## Table of surface energy and work function: films that contain nickel

We calculated the surface energy and work function of 12 films that contain nickel with PBEsol in VASP 6.6.1 and give the results in the table.

```
crystal           crystal structure    film  surface energy (J/m²)  work function (eV)
In2NiAgPd(11-20)               P3m1   8.7 Å                    1.1               4.428
In2Ni2Au(11-20)                P3m1   4.3 Å                    1.1               4.486
InNiAg(100)                    I4mm   9.4 Å                    1.2               4.373
NiAuPdSn(11-20)                P3m1   8.0 Å                    1.2               4.731
Al5Ni2(100)                    C2/m   8.9 Å                    1.2               4.054
Al3NiPtRh(100)                 Amm2   8.5 Å                    1.5               4.868
Ni2SiGe(001)                 P2_1/m   5.7 Å                    1.6               4.373
Al3Ni2Cu(010)                  Cmmm  12.3 Å                    1.7               4.671
NbAlNi2(110)                Heusler   8.4 Å                    2.2               4.356
NiCu(110)                    P4/nmm   5.3 Å                    2.3               4.907
FeNi(001)                      C2/m  12.8 Å                    2.8               4.245
Fe2Ni(110)                   I4/mmm   8.6 Å                    2.8               4.561
```

Sorted by surface energy, the crystals show no clear pattern in their work functions. No crystal here has a work function above that of NiCu(110), which is 4.907 eV, and none has one below that of Al5Ni2(100), which is 4.054 eV.